# Table of density of states near the Fermi level and net spin moment per atom for films with (0001) faces

This table covers 8 films with (0001) faces. Listed are density of states near the Fermi level and net spin moment per atom, calculated at the r2SCAN level with the unnamed plane-wave code.

| crystal | crystal structure | film | DOS within 0.2 eV of the Fermi level (states/eV per atom) | net moment per atom (μB) |
|---|---|---|---|---|
| Sr3MnN3(0001) | P6_3/m | 7.8 Å | 0.321 | 0.285 |
| InNi3(0001) | P6_3/mmc | 10.4 Å | 0.895 | 0.305 |
| Ni(0001) | R-3m | 12.0 Å | 1.005 | 0.758 |
| Co3Ir2(0001) | – | 10 Å, Ir at the surface | 0.991 | 1.236 |
| Co3Rh2(0001) | – | 10 Å, Rh at the surface | 0.923 | 1.438 |
| ZrFe6Ge4(0001) | R-3m | 19.7 Å | 0.461 | 1.493 |
| Co(0001) | hcp | 17.9 Å | 0.689 | 1.793 |
| Fe2Co3(0001) | – | 10 Å, Fe at the surface | 0.990 | 2.200 |

Across these crystals, net spin moment per atom and density of states near the Fermi level vary without a clear connection. Averaged over the 4 crystals that contain cobalt, net spin moment per atom is 1.667 μB. Over the other crystals it is 0.710 μB. Values of net spin moment per atom range from 0.285 μB for Sr3MnN3(0001) to 2.200 μB for Fe2Co3(0001).